### Computed entropy at 298 K and elastic constant C11 for a set of crystals that contain silicon

We calculated the entropy at 298 K and elastic constant C11 of 6 crystals that contain silicon with LDA, using Quantum ESPRESSO, and collect the results in the table below.

```
crystal     structure  entropy at 298 K (J/(K·mol of atoms))  C11 (GPa)
ZrSiO4       I4_1/amd                                  14.04     437.96
MnSi        CsCl type                                  22.29     399.26
CoSi2        fluorite                                  20.04     275.45
FeSi        CsCl type                                  19.10     485.16
Mg2Si    antifluorite                                  25.10     124.26
LiAlSi   half-Heusler                                  20.02     132.62
```

Of all entries, the entropy at 298 K is highest for Mg2Si, at 25.10 J/(K·mol of atoms), and lowest for ZrSiO4, at 14.04 J/(K·mol of atoms). For the majority of entries, a crystal whose elastic constant C11 is higher than that of another has a lower entropy at 298 K. This trend is not without exceptions. MnSi has a higher elastic constant C11 than LiAlSi (399.26 GPa against 132.62 GPa), yet its entropy at 298 K is higher (22.29 J/(K·mol of atoms) against 20.02 J/(K·mol of atoms)).